Table: density of states near the Fermi level, maximum shift of a host atom, defect formation energy and outward shift of the neighbours of point defects in crystals that contain silicon

This table covers 10 point defects in crystals that contain silicon. It shows density of states near the Fermi level, maximum shift of a host atom, defect formation energy and outward shift of the neighbours. These were computed with r2SCAN, using VASP 6.6.1.

<table>
<tr><th>crystal</th><th>crystal structure</th><th>defect</th><th>DOS within 0.4 eV of the Fermi level (states/eV per atom)</th><th>max. shift of a host atom (Å)</th><th>defect formation energy (eV)</th><th>mean outward shift of neighbours (Å)</th></tr>
<tr><td>Si3Ge2Sn3C4</td><td>Cm</td><td>Ge-on-Sn antisite (next to 4 C), cell of 36 atoms</td><td>0.14</td><td>0.2</td><td>0.9</td><td>-0.011</td></tr>
<tr><td>NbSi3C4</td><td>P3m1</td><td>Si-on-Nb antisite, cell of 32 atoms</td><td>0.17</td><td>0.2</td><td>-0.9</td><td>-0.167</td></tr>
<tr><td>HfTi2NbSi8</td><td>Pm</td><td>Si vacancy (site 1 of 8), cell of 23 atoms</td><td>0.25</td><td>0.4</td><td>0.3</td><td>-0.071</td></tr>
<tr><td>NiSi</td><td>Pnma</td><td>Si vacancy, cell of 31 atoms</td><td>0.27</td><td>0.1</td><td>1.8</td><td>0.007</td></tr>
<tr><td>Nb2MoSi6</td><td>C222</td><td>Nb vacancy, cell of 35 atoms</td><td>0.28</td><td>0.2</td><td>3.7</td><td>-0.088</td></tr>
<tr><td>W4Si7Ge</td><td>Amm2</td><td>Si vacancy (site 4 of 5), cell of 23 atoms</td><td>0.32</td><td>0.1</td><td>2.7</td><td>-0.030</td></tr>
<tr><td>W2MoSi4Ge2</td><td>Fmm2</td><td>Si vacancy (next to 2 Ge, 3 Mo, 3 Si and 2 W), cell of 26 atoms</td><td>0.34</td><td>0.1</td><td>2.4</td><td>0.007</td></tr>
<tr><td>W3MoSi6Ge2</td><td>Pm</td><td>Si vacancy (next to 1 Mo, 5 Si and 4 W), cell of 23 atoms</td><td>0.36</td><td>0.1</td><td>2.8</td><td>-0.023</td></tr>
<tr><td>WMo3Si4Ge4</td><td>P4mm</td><td>Ge vacancy (next to 5 Ge, 4 Mo and 1 W), cell of 23 atoms</td><td>0.37</td><td>0.2</td><td>1.7</td><td>-0.050</td></tr>
<tr><td>Zr3Ti2Si3</td><td>P6_3/mcm</td><td>Zr vacancy, cell of 31 atoms</td><td>0.59</td><td>0.1</td><td>4.1</td><td>-0.008</td></tr>
</table>

The Zr vacancy in Zr3Ti2Si3 has the highest defect formation energy, at 4.1 eV. The Si-on-Nb antisite in NbSi3C4 has the lowest, at -0.9 eV. Density of states near the Fermi level and defect formation energy tend to go together. Where the density of states near the Fermi level is higher, the defect formation energy is usually higher too. The Ge vacancy in WMo3Si4Ge4 and the Nb vacancy in Nb2MoSi6 are one exception. The density of states near the Fermi level of the Ge vacancy in WMo3Si4Ge4 is higher (0.37 states/eV per atom against 0.28 states/eV per atom). But its defect formation energy is lower (1.7 eV against 3.7 eV). Two conventions apply. The defects are neutral, and atoms are exchanged with the pure elements.